**Density of states near the Fermi level and Young's modulus across a set of crystals of space group Pmm2**

We take 6 crystals of space group Pmm2 and compare their density of states near the Fermi level and Young's modulus, calculated with PBE using VASP.

\begin{tabular}{lrr}
\hline
crystal & DOS within 0.2 eV of the Fermi level (states/eV per atom) & Young's modulus (GPa) \\
\hline
ZrWC2 & 0.8 & 251.91 \\
Cd4Te2SeS & 0.2 & 38.60 \\
AlBSbAs & 0.1 & 118.55 \\
TaMoN2 & 0.4 & 462.66 \\
TiVGe2 & 0.7 & 155.38 \\
NiPdGe2 & 0.3 & 99.67 \\
\hline
\end{tabular}

On the whole, the crystals with a higher Young's modulus are also the ones with a higher density of states near the Fermi level. AlBSbAs breaks this: its Young's modulus is higher than that of Cd4Te2SeS, 118.55 GPa against 38.60 GPa, yet its density of states near the Fermi level is lower, 0.1 states/eV per atom against 0.2 states/eV per atom. ZrWC2 has the highest density of states near the Fermi level in the table, 0.8 states/eV per atom, while AlBSbAs has the lowest, 0.1 states/eV per atom.